For 8 crystals that contain caesium we calculated the minimum direct gaps with PBE, using VASP, and the results are collected in the following table. The crystal structures had been relaxed with r2SCAN before these calculations. The column with the mean atomic mass needs no calculation, since the formula fixes it.

| crystal | minimum direct gap (eV) | mean atomic mass (u) |
|---|---|---|
| Cs2TiF6 (P-3m1) | 5.0 | 47.52 |
| Cs2NaInCl6 (Fm-3m) | 3.1 | 61.63 |
| Cs2PdF6 (Fm-3m) | 2.4 | 54.03 |
| CsCuMoS4 (F-43m) | 1.6 | 60.09 |
| CsInMoS4 (F-43m) | 1.3 | 67.42 |
| CsNaPdI2Br4 (I-4m2) | 0.7 | 92.86 |
| Cs2PtI6 (Fm-3m) | 0.6 | 135.81 |
| Cs2InAgBr6 (Fm-3m) | 0.2 | 96.79 |

The minimum direct gap spans from 0.2 eV for Cs2InAgBr6 to 5.0 eV for Cs2TiF6. On the whole, the minimum direct gap goes down as the mean atomic mass goes up: where the mean atomic mass is higher, the minimum direct gap tends to be smaller. Cs2NaInCl6 and Cs2PdF6 go against this. Although Cs2NaInCl6 has the higher mean atomic mass of the two, 61.63 u against 54.03 u, its minimum direct gap is larger, 3.1 eV against 2.4 eV.